Crystals that contain ruthenium, calculated density and mean nearest-neighbour distance

The table below gives the density and mean nearest-neighbour distance of 14 crystals that contain ruthenium, which I calculated with PBEsol in Quantum ESPRESSO. The mean atomic mass is not a calculated result but follows directly from the formula.

| crystal | structure | density (g/cm³) | mean nearest-neighbour distance (Å) | mean atomic mass (u) |
|---|---|---|---|---|
| PdRuSn8 | I-4c2 | 8.382 | 2.7466 | 115.7 |
| PtRu | P4/mmm | 17.442 | 2.6985 | 148.1 |
| TaAgRu2 | Heusler | 13.512 | 2.6959 | 122.7 |
| NbCoRhRu | Pmmm | 11.037 | 2.6497 | 89.0 |
| RhRu5 | P-6m2 | 12.616 | 2.6181 | 101.4 |
| GaAuRu2 | P4/mmm | 13.612 | 2.6010 | 117.2 |
| Al2Ru | I4/mmm | 6.280 | 2.5824 | 51.7 |
| TiRu4Si3 | Im-3m | 8.819 | 2.5406 | 67.1 |
| Ni3RuSi3Ge | R3 | 7.619 | 2.3781 | 54.3 |
| Ba2TiRuO6 | P4/mmm | 6.877 | 2.1422 | 52.0 |
| Zr2HfRuN2 | Amm2 | 9.484 | 2.1373 | 81.7 |
| CaRu2GeO6 | Fm-3m | 5.921 | 2.0911 | 41.1 |
| SrRu2PbO6 | Imm2 | 8.198 | 2.0809 | 59.3 |
| Ru2B3 | P6_3/mmc | 8.450 | 2.0428 | 46.9 |

The density ranges from 5.921 g/cm³ for CaRu2GeO6 to 17.442 g/cm³ for PtRu. On the whole, the density rises with the mean atomic mass, though not for every pair. The tendency does not hold for PdRuSn8 and Zr2HfRuN2. Although PdRuSn8 has the higher mean atomic mass, 115.7 u compared with 81.7 u, its density of 8.382 g/cm³ is lower than the 9.484 g/cm³ of Zr2HfRuN2. The volume per atom of PdRuSn8 is 22.9 Å³, compared with 14.3 Å³ for Zr2HfRuN2. Since density is mass per volume, this extra room more than makes up for the heavier atoms of PdRuSn8, and PdRuSn8 ends up the less dense of the two. Another case I noted: the mean atomic mass of Ni3RuSi3Ge is higher than that of Ru2B3 (54.3 u and 46.9 u), while its density, at 7.619 g/cm³, is lower than the 8.450 g/cm³ I obtained for Ru2B3. I attribute the lower density of Ni3RuSi3Ge to the room its atoms take up: the volume per atom is 11.8 Å³ for Ni3RuSi3Ge and 9.2 Å³ for Ru2B3. Density is the mean atomic mass over the volume per atom, so this difference outweighs the heavier atoms of Ni3RuSi3Ge. Averaged over the 3 crystals that contain oxygen, the density is 6.999 g/cm³. For the rest it is 10.659 g/cm³.